# Calculated values of minimum optical phonon frequencies for crystals that contain selenium

Calculations with SevenNet-0, carried out in SevenNet 0.13.0, gave the minimum optical phonon frequencies of 14 crystals that contain selenium shown in the table. The mean atomic mass was not calculated but followed directly from the formula of each crystal.

| crystal | structure | min. optical phonon at Γ (cm⁻¹) | mean atomic mass (u) |
|---|---|---|---|
| BaPbSeS | R3m | 16.8 | 113.9 |
| CdNiAu3Se4 | P-43m | -73.5 | 119.8 |
| Al2CdTe2Se2 | C2 | 52.0 | 82.8 |
| Cd7HgSe8 | Cm | 27.3 | 101.2 |
| Li2Se3C | C2/m | -75.4 | 43.8 |
| NaLiNb2Se6 | R32 | -129.6 | 69.0 |
| CaInAsSe | R3m | 37.6 | 77.2 |
| GePb3Se4 | P4/mmm | -124.0 | 126.3 |
| Zr4HfSe10 | I4/m | 46.7 | 88.9 |
| SnPb6Se7 | R-3 | 18.1 | 136.8 |
| Sc4Se3O3 | P2/m | -96.1 | 46.5 |
| Ge3SnSe4 | Cmmm | -117.3 | 81.6 |
| Cd7Te4Se2S | Cm | 21.3 | 106.2 |
| Li6Hf2Se7 | C2/c | 38.7 | 63.4 |

A comparison of the minimum optical phonon frequency with the mean atomic mass revealed no systematic connection for these crystals.

The table reports imaginary phonon frequencies with a negative sign. A structure with any such frequency was taken to be unstable in that form. The calculations say nothing about whether each of these crystals can be prepared. Some have only been proposed in theory.